For 7 crystals that contain silicon, the following table gives the mean nearest-neighbour distance and density of states near the Fermi level as calculated with rev-vdW-DF2 in VASP 6.6.1. We did not calculate the mean atomic mass. It is simply worked out from the chemical formula.

| crystal | structure | mean nearest-neighbour distance (Å) | mean atomic mass (u) | DOS within 0.2 eV of the Fermi level (states/eV per atom) |
|---|---|---|---|---|
| SiGe5Sn4 | Imm2 | 2.5951 | 87 | 0.10 |
| HfNb3Si4 | Pm | 2.5265 | 71 | 0.55 |
| PtSi | Pnma | 2.4343 | 112 | 0.24 |
| Si4Ge3SnC2 | R3m | 2.1528 | 47 | 0.25 |
| BeAu2SiC2 | P-6m2 | 2.0773 | 76 | 0.37 |
| Ga2CdSiO6 | P-6m2 | 1.8826 | 38 | 0.07 |
| SiC | R3m | 1.8167 | 20 | 0.21 |

On the whole, crystals with a larger mean nearest-neighbour distance also have a higher mean atomic mass, though not every pair follows this. Not every crystal fits, though. SiGe5Sn4 has a larger mean nearest-neighbour distance than PtSi (2.5951 Å against 2.4343 Å), yet a lower mean atomic mass (87 u against 112 u). Looking down the mean nearest-neighbour distance column, the largest value belongs to SiGe5Sn4 (2.5951 Å) and the smallest to SiC (1.8167 Å).